### Computed volume per atom and density of crystals that contain silver

The table below lists the volume per atom and density of 9 crystals that contain silver, calculated with rVV10 in the unnamed code. Calculations of this kind did not show whether all of these crystals could be synthesised, and some were known only as hypothetical structures.

\begin{tabular}{lrrr}
\hline
crystal & structure & volume per atom (Å³) & density (g/cm³) \\
\hline
AgPbSBr & P4/nmm & 34.8 & 5.088 \\
CdAgSb3 & I4mm & 27.2 & 7.142 \\
GaAgSeS & P-6m2 & 25.4 & 4.722 \\
Ag2ICl & Amm2 & 25.3 & 6.209 \\
LiAgTcCl6 & R3 & 22.1 & 3.547 \\
Zr4Ti4CdAg3 & I4mm & 19.8 & 6.938 \\
Zr4Ti4ZnAg3 & I4mm & 19.3 & 6.772 \\
CuAgPdSn & Pmmm & 17.1 & 9.611 \\
AgCNO & Ama2 & 14.9 & 4.184 \\
\hline
\end{tabular}

The density did not follow the volume per atom in any evident way. Density was obtained as the mean atomic mass divided by the volume per atom. With mass in u and volume in Å³, the quotient was multiplied by 1.6605 to give g/cm³. The upper end of the volume per atom range was 34.8 Å³, for AgPbSBr. The lower end was 14.9 Å³, for AgCNO.